Calculations with PBEsol in CP2K 2026.2 give the Poisson's ratio, elastic constant C11 and density of states near the Fermi level of the 6 crystals with the fluorite structure that contain tin shown in the table. The mean atomic mass follows from the formula alone and is not computed.

| crystal | mean atomic mass (u) | Poisson's ratio | C11 (GPa) | DOS within 0.2 eV of the Fermi level (states/eV per atom) |
|---|---|---|---|---|
| SnO2 | 50.24 | 0.37 | 449 | 0.028 |
| IrSn2 | 143.21 | 0.36 | 174 | 0.478 |
| RhSn2 | 113.44 | 0.37 | 146 | 0.453 |
| PtSn2 | 144.17 | 0.37 | 145 | 0.359 |
| PdSn2 | 114.61 | 0.38 | 119 | 0.403 |
| AgSn2 | 115.10 | 0.46 | 81 | 0.539 |

The elastic constant C11 ranges from 81 GPa for AgSn2 to 449 GPa for SnO2. The Poisson's ratio and the elastic constant C11 tend to run in opposite directions: where the Poisson's ratio is higher, the elastic constant C11 is usually lower. An exception: SnO2 has a higher Poisson's ratio than IrSn2 (0.37 and 0.36), but the elastic constant C11 of SnO2, 449 GPa, is higher than that of IrSn2, 174 GPa.